**The band gaps of crystals that contain indium as calculated**

The table below lists the band gaps of 11 crystals that contain indium, as I calculated them with N12-SX in VASP 6.6.1. The structures used here were relaxed beforehand with r2SCAN. No calculation was needed for the mean atomic mass, since the formula fixes it.

```
crystal,structure,band gap (eV),mean atomic mass (u)
Zr2TiIn,P4/mmm,0.00,86.28
InAu3Sb2,I4/mmm,0.00,158.21
In2SbAs,P-4m2,0.16,106.58
In4Sb3As,P-43m,0.21,112.44
In4SbAs3,P-43m,0.26,100.73
InAs,zinc blende,0.50,94.87
InCuSe2,P-4m2,0.67,84.08
In2BAsP2,Cm,0.83,62.89
GaIn2AsP2,Cm,1.35,72.71
AlIn2AsP2,Cm,1.88,65.58
TaNbIn2O8,P2,5.13,52.62
```

A mean band gap of 0.16 eV is found for the 4 crystals that contain antimony, against 1.48 eV for the remaining ones. Where the mean atomic mass is higher, the band gap tends to be smaller. The tendency does not hold for In4Sb3As and Zr2TiIn. The mean atomic mass of In4Sb3As is higher (112.44 u against 86.28 u), but its band gap (0.21 eV) is larger than that of Zr2TiIn (0.00 eV).